### Table of density and shear modulus for crystals that contain nitrogen

Using the unnamed code with PBEsol, the density and shear modulus were computed for 9 crystals that contain nitrogen. The table below summarises the results.

```
crystal,density (g/cm³),shear modulus (GPa)
VW3CN3 (P3m1),13.98,216.6
ZrHf3N4 (Pmmm),12.32,168.2
HfCuN2 (P3m1),9.75,74.3
HfTi3CN3 (P4mm),7.74,190.5
GaN (rock salt),7.40,155.4
Ge3Sn3N8 (Imm2),7.01,116.0
LaSc2N3 (P-3m1),5.67,109.0
Ge3Sn3N8 (Pm),5.66,47.7
B2AsN (P3m1),4.77,113.4
```

Of the crystals in the table, VW3CN3 had the highest density, at 13.98 g/cm³, and B2AsN the lowest, at 4.77 g/cm³. On the whole, where the shear modulus was higher, the density was higher too. This tendency did not hold for Ge3Sn3N8 (Imm2) and HfCuN2. Although Ge3Sn3N8 (Imm2) had the higher shear modulus (116.0 GPa against 74.3 GPa), its density of 7.01 g/cm³ was lower than the 9.75 g/cm³ of HfCuN2.